## Maximum atomic spin moment, density of states near the Fermi level and change in volume per atom of point defects in crystals that contain boron: calculated values

The following table presents the maximum atomic spin moment, density of states near the Fermi level and change in volume per atom of 7 point defects in crystals that contain boron, as calculated with PBEsol using the unnamed code.

```
crystal,crystal structure,defect,max. spin moment of an atom (μB),DOS within 0.4 eV of the Fermi level (states/eV per atom),change in volume (%)
CoNiB,Ima2,12.5% Mn,2.275,0.96,1.0
Fe5SiB2,I4/mcm,"Al-doped, cell of 32 atoms",1.895,0.90,0.8
Fe2B,I4/mcm,12.5% Ga,1.844,0.86,5.5
Mn2AlB2,Cmmm,10% Pb,0.459,0.60,2.8
Fe2MoB4,Immm,"W-doped, cell of 35 atoms",0.657,0.54,0.1
FeCoB2,I-4m2,25% Cu,1.141,0.54,0.8
FeNi3B4,Pm,"Co-doped, cell of 32 atoms",0.535,0.41,-0.1
```

Among the crystals in the table, CoNiB with 12.5% Mn has the largest maximum atomic spin moment, at 2.275 μB, and Mn2AlB2 with 10% Pb has the smallest maximum atomic spin moment, at 0.459 μB. As a rule, though with some deviations, the crystals whose density of states near the Fermi level is higher are also those whose maximum atomic spin moment is larger. A counterexample is provided by Mn2AlB2 with 10% Pb and W-doped Fe2MoB4. With a density of states near the Fermi level of 0.60 states/eV per atom, Mn2AlB2 with 10% Pb exceeds the 0.54 states/eV per atom of W-doped Fe2MoB4 in this respect, yet its maximum atomic spin moment is smaller: 0.459 μB, as opposed to 0.657 μB for W-doped Fe2MoB4.